**Computed density, mean nearest-neighbour distance and lattice parameter c of crystals of the CdI2 type**

LAMMPS calculations with EAM give the density, mean nearest-neighbour distance and lattice parameter c of the 11 crystals of the CdI2 type listed here.

| crystal | density (g/cm³) | mean nearest-neighbour distance (Å) | c (Å) |
|---|---|---|---|
| TaW2 | 18.4 | 2.7606 | 2.77 |
| Pd2Pt | 15.4 | 2.7378 | 6.78 |
| Ag2Pt | 14.4 | 2.7757 | 7.12 |
| Cu2Pt | 14.3 | 2.5534 | 6.33 |
| Co2Pt | 14.0 | 2.5332 | 6.28 |
| Ag2Au | 13.5 | 2.8696 | 7.10 |
| TaMo2 | 12.7 | 2.7577 | 2.76 |
| CoAg2 | 10.0 | 2.7018 | 6.77 |
| Al2Pb | 6.4 | 2.9192 | 7.28 |
| Al2Ni | 4.6 | 2.5024 | 6.22 |
| MgAl2 | 2.3 | 2.9184 | 7.51 |

Where the mean nearest-neighbour distance is larger, the lattice parameter c is usually larger too. An exception is TaW2: its mean nearest-neighbour distance is larger than that of Cu2Pt (2.7606 Å against 2.5534 Å), yet its lattice parameter c is smaller (2.77 Å against 6.33 Å).

The trend also fails for TaMo2 versus Co2Pt, where the larger mean nearest-neighbour distance of TaMo2 (2.7577 Å vs. 2.5332 Å) is accompanied by a smaller lattice parameter c (2.76 Å vs. 6.28 Å). TaW2 and Ag2Pt match closely in mean nearest-neighbour distance, at 2.7606 Å and 2.7757 Å, yet their lattice parameters c are 2.77 Å and 7.12 Å. The mean nearest-neighbour distance is largest for Al2Pb, at 2.9192 Å, and smallest for Al2Ni, at 2.5024 Å.